For 6 crystals of space group Pmmn that contain carbon, the lattice parameter c, lattice parameter b and density of states near the Fermi level given here were calculated with PBE, using GPAW 26.7.0.

```
crystal	c (Å)	b (Å)	DOS within 0.2 eV of the Fermi level (states/eV per atom)
Zr2SiC	7.611	5.155	0.277
Hf2SiC	7.601	5.125	0.266
Ti2SiC	7.371	4.825	0.398
Nb2SiC	7.651	4.773	0.596
Hf2CN	6.528	4.594	0.193
HfTiC2	6.362	4.527	0.148
```

Nb2SiC shows the largest lattice parameter c in the table (7.651 Å), while the smallest belongs to HfTiC2 (6.362 Å). Where the density of states near the Fermi level is higher, the lattice parameter c is mostly larger as well. Not every pair follows the pattern. For Ti2SiC and Zr2SiC, the densities of states near the Fermi level are 0.398 states/eV per atom and 0.277 states/eV per atom, so Ti2SiC has the higher density of states near the Fermi level, yet the lattice parameters c are 7.371 Å and 7.611 Å, and the lattice parameter c of Ti2SiC is the smaller one. Averaged over the 3 crystals that contain hafnium, the lattice parameter c is 6.830 Å, compared with 7.544 Å for the rest. Moving one element down its group gives the series Ti2SiC 7.371 Å, Zr2SiC 7.611 Å, Hf2SiC 7.601 Å, and along it the lattice parameter c changes direction.